# A table of densities of states near the Fermi level for crystals that contain aluminium

For 13 crystals that contain aluminium, the densities of states near the Fermi level were computed with revPBE. The program used was GPAW. The table summarises the results. Unlike the other columns, the mean atomic mass does not come from the calculations but from the formula of each crystal.

```
crystal	structure	mean atomic mass (u)	DOS within 0.2 eV of the Fermi level (states/eV per atom)
VAl2	P6/mmm	35	0.98
AlFe2Mo	Heusler	59	0.92
AlPtMo6	Pm-3	100	0.64
AlCo	WC type	43	0.64
Al2Co	CdI2 type	38	0.59
AlRu	WC type	64	0.56
LaAl3Ni	I4mm	56	0.56
AlNi	P4/mmm	43	0.43
Al6CuIr	P-6m2	52	0.34
AlPd	CsCl type	67	0.33
LaAl3Cu	I4mm	57	0.29
AlPt	WC type	111	0.27
LiAl	Fd-3m	17	0.18
```

The density of states near the Fermi level ranges from 0.18 states/eV per atom for LiAl to 0.98 states/eV per atom for VAl2. For the crystals listed, density of states near the Fermi level and mean atomic mass appear to be unrelated.